### A comparison of mean nearest-neighbour distance and surface energy among films with (110) faces

For each of 8 films with (110) faces, we calculated the mean nearest-neighbour distance and surface energy with PET-MAD-S 1.6+D3(BJ), using UPET 0.3.1.

| crystal | crystal structure | film | mean nearest-neighbour distance (Å) | surface energy (J/m²) |
|---|---|---|---|---|
| SrCaSbI(110) | P4/mmm | 13.2 Å | 3.167 | 0.38 |
| NaBr(110) | rock salt | 6.3 Å | 2.902 | 0.44 |
| CsKF2(110) | P4/mmm | 8.6 Å | 2.723 | 0.17 |
| Ba2S3(110) | I4_1md | 6.5 Å | 2.658 | 0.66 |
| NbAs(110) | I4_1md | 7.3 Å | 2.546 | 2.39 |
| TiPtGe(110) | half-Heusler | 12.5 Å | 2.524 | 2.38 |
| Ga2AsP(110) | Pmc2_1 | 10.3 Å | 2.342 | 0.82 |
| InAlN2(110) | I-42d | 5.0 Å | 1.879 | 2.19 |

NbAs(110) has the highest surface energy in the set, at 2.39 J/m², while the lowest surface energy belongs to CsKF2(110), at 0.17 J/m². On the whole, the higher the surface energy, the smaller the mean nearest-neighbour distance. The trend has exceptions. NbAs(110) has a higher surface energy than Ga2AsP(110) (2.39 J/m² against 0.82 J/m²), yet its mean nearest-neighbour distance, 2.546 Å, is larger than that of Ga2AsP(110), 2.342 Å.